Overview of the calculated band gap and electronic permittivity of crystals of three elements

Calculations with r2SCAN+D3(BJ)-ATM, carried out in the unnamed plane-wave code, provided the band gap and electronic permittivity of the 8 crystals of three elements given in the table. All calculations were performed on structures previously relaxed with r2SCAN.

```
crystal          band gap (eV)  electronic relative permittivity
ScNbO4 (I4_1/a)           3.84                               5.2
SiCN2 (Pmn2_1)            1.97                               5.1
ThTi2O6 (C2/m)            3.44                               5.1
YNbO4 (I4_1/a)            4.36                               4.4
ThZr2O6 (C2/m)            5.02                               4.2
HfSiO4 (I4_1md)           3.97                               4.0
SiGeO4 (I4_1md)           4.02                               3.6
MgAl2O4 (R3m)             5.49                               3.0
```

Where the electronic permittivity is higher, the band gap is mostly smaller. One deviation from the trend is found when YNbO4 is compared with HfSiO4: with a higher electronic permittivity (4.4 against 4.0), YNbO4 nevertheless has a band gap that is larger (4.36 eV against 3.97 eV). An additional case in which the trend is not obeyed is given by ThZr2O6 and SiGeO4. Of the two, the higher electronic permittivity is found for ThZr2O6, at 4.2 versus 3.6, while the band gap of ThZr2O6 is larger, at 5.02 eV versus 4.02 eV.